### Point defects in crystals that contain boron: distance to the site's neighbours and change in volume per atom

All distance to the site's neighbours and change in volume per atom values in the following table come from r2SCAN calculations in VASP 6.6.1. The table covers 15 point defects in crystals that contain boron.

| crystal | crystal structure | defect | mean distance to neighbours (Å) | change in volume (%) |
|---|---|---|---|---|
| B2AsN | Pm | 16.7% Si | 2.5294 | 31.5 |
| LiRhB2 | P-6m2 | P-doped, cell of 24 atoms | 1.7779 | 4.2 |
| B6As | R-3m | Si-doped, cell of 28 atoms | 2.0366 | 3.9 |
| VB2 | P6/mmm | 25% W | 2.3322 | 3.5 |
| Al2BAs3 | P3m1 | Ge-doped, cell of 36 atoms | 2.6127 | 2.7 |
| InBO3 | R-3c | 16.7% N | 1.4554 | 2.5 |
| Ni20Sn3B6 | Fm-3m | Mn-doped, cell of 29 atoms | 2.1930 | 1.3 |
| LaRh3B | Pm-3m | 25% O | 2.1839 | 0.8 |
| AlBN2 | R3m | Ga-doped, cell of 28 atoms | 1.8732 | 0.7 |
| LuOs3B2 | P6/mmm | Pt-doped, cell of 36 atoms | 2.2288 | 0.3 |
| YRu3B2 | P6/mmm | 16.7% Lu | 3.1167 | -0.3 |
| ScRh3B | Pm-3m | 25% C | 2.0211 | -0.4 |
| Mn2B | I4/mcm | C-doped, cell of 24 atoms | 2.1224 | -0.4 |
| InBSb2 | P-4m2 | Ge-doped, cell of 32 atoms | 2.6698 | -0.9 |
| CaB6 | Pm-3m | 2.08% C | 1.6692 | -0.9 |

A mean change in volume per atom of 12.7 % holds for the 3 crystals that contain arsenic, and one of 0.9 % for all others. In this table, change in volume per atom and distance to the site's neighbours are not related in any clear way.